**Minimum optical phonon frequency, effective electron mass and Young's modulus for crystals that contain niobium**

The table below lists the minimum optical phonon frequency, effective electron mass and Young's modulus of 11 crystals that contain niobium, calculated with PBEsol in Quantum ESPRESSO 7.5.

| crystal | structure | min. optical phonon at Γ (cm⁻¹) | electron mass (mₑ) | Young's modulus (GPa) |
|---|---|---|---|---|
| TaNbN2 | Imm2 | 196 | 0.45 | 624 |
| KNbO2 | P6_3/mmc | 72 | 0.66 | 242 |
| NbFeSb | half-Heusler | 211 | 0.30 | 226 |
| NbRhSi | half-Heusler | 251 | 0.17 | 215 |
| YNbO4 | Cmmm | -180 | 0.84 | 203 |
| Li2NbBiO6 | R-3 | 129 | 0.71 | 192 |
| NbGaPt | half-Heusler | 191 | 0.11 | 191 |
| NbInPt | half-Heusler | 180 | 0.12 | 175 |
| Nb2PbO6 | P-31m | -95 | 0.99 | 112 |
| LiNbS3 | R-3 | 100 | 0.84 | 60 |
| Cs3NbO8 | I-42m | 35 | 1.73 | 31 |

The minimum optical phonon frequency ranges from -180 cm⁻¹ for YNbO4 to 251 cm⁻¹ for NbRhSi. Crystals with a higher minimum optical phonon frequency tend to have a smaller effective electron mass, although the trend is not strict. An exception is TaNbN2: its minimum optical phonon frequency (196 cm⁻¹) is higher than that of NbInPt (180 cm⁻¹), yet its effective electron mass (0.45 mₑ) is larger than that of NbInPt (0.12 mₑ). Of the crystals listed, 5 contain oxygen. Their mean minimum optical phonon frequency is -8 cm⁻¹, while the others have a mean of 188 cm⁻¹. Any negative entry among the phonon frequencies represents an imaginary mode. Its presence means that this form of the structure is not stable.